### Formation energy, density of states near the Fermi level and volume per atom for a set of crystals that contain molybdenum

This section collects formation energy, density of states near the Fermi level and volume per atom for 13 crystals that contain molybdenum. The values are results of PBEsol calculations carried out with GPAW. The mean atomic mass requires no calculation of the crystal. It is obtained from the formula alone.

| crystal | formation energy (eV/atom) | DOS within 0.2 eV of the Fermi level (states/eV per atom) | volume per atom (Å³) | mean atomic mass (u) |
|---|---|---|---|---|
| MoP2 (Cmc2_1) | −0.6344 | 0.17 | 14.40 | 53 |
| ZrMoN2 (P6_3/mmc) | −1.1001 | 0.27 | 10.72 | 54 |
| MoN (I4/mmm) | −0.2847 | 0.45 | 11.38 | 55 |
| TiTaMoC3 (P3m1) | −0.5438 | 0.39 | 10.35 | 60 |
| NbWMoSi6 (Fmm2) | −0.5322 | 0.28 | 13.72 | 60 |
| WMoSi2Ge2 (P4mm) | −0.3113 | 0.15 | 14.12 | 80 |
| AlGaMo6 (Pm-3) | −0.2210 | 0.44 | 14.87 | 84 |
| NiMo3 (Cu3Au type) | 0.0902 | 0.82 | 14.02 | 87 |
| NbRu6Mo (P-6m2) | −0.0842 | 1.24 | 14.00 | 99 |
| TaWMo2As6 (Cm) | −0.2958 | 0.45 | 17.27 | 101 |
| Nb2WMo2 (R-3m) | −0.0905 | 0.53 | 16.16 | 112 |
| WMo (P2/m) | −0.0010 | 0.53 | 15.51 | 140 |
| TaWMo (I4mm) | −0.1466 | 0.38 | 16.12 | 154 |

There is a general tendency for the density of states near the Fermi level to be higher in crystals whose formation energy is higher. Against this trend, TaWMo has a higher formation energy than TaWMo2As6 (−0.1466 eV/atom versus −0.2958 eV/atom), and still the density of states near the Fermi level of TaWMo is lower: 0.38 states/eV per atom against 0.45 states/eV per atom. A further exception appears for WMoSi2Ge2 and ZrMoN2. Here WMoSi2Ge2 has a higher formation energy, −0.3113 eV/atom compared with −1.1001 eV/atom, but a density of states near the Fermi level that is lower, 0.15 states/eV per atom compared with 0.27 states/eV per atom.

These calculations say nothing about whether all of the crystals can be made, and some of them have so far been described only on paper.